**Minimum direct gaps of crystals that contain gallium**

For 6 crystals that contain gallium, the minimum direct gaps were computed at the PBE level in ABINIT and are listed here. Before these calculations, all structures had already been relaxed with PBEsol. The column for mean atomic mass came from the formula alone, not from the calculations.

| crystal | structure | minimum direct gap (eV) | mean atomic mass (u) |
|---|---|---|---|
| AlGa2Sb3 | I-4m2 | 0.41 | 89 |
| AlGa2As3 | I-4m2 | 0.90 | 65 |
| Ga2PbO4 | Ama2 | 3.55 | 59 |
| Ga2InN3 | P-3m1 | 1.35 | 49 |
| AlGa2P3 | I-4m2 | 1.78 | 43 |
| ScGaN2 | P3m1 | 2.32 | 36 |

Ga2PbO4 came out with the largest minimum direct gap, 3.55 eV, while AlGa2Sb3 had the smallest minimum direct gap, 0.41 eV. There was a general trend in the table for the mean atomic mass to be lower when the minimum direct gap was larger. An exception to this was found in Ga2PbO4 compared with AlGa2P3: 3.55 eV against 1.78 eV for the minimum direct gap, which is larger for Ga2PbO4, but 59 u against 43 u for the mean atomic mass, which is higher for Ga2PbO4.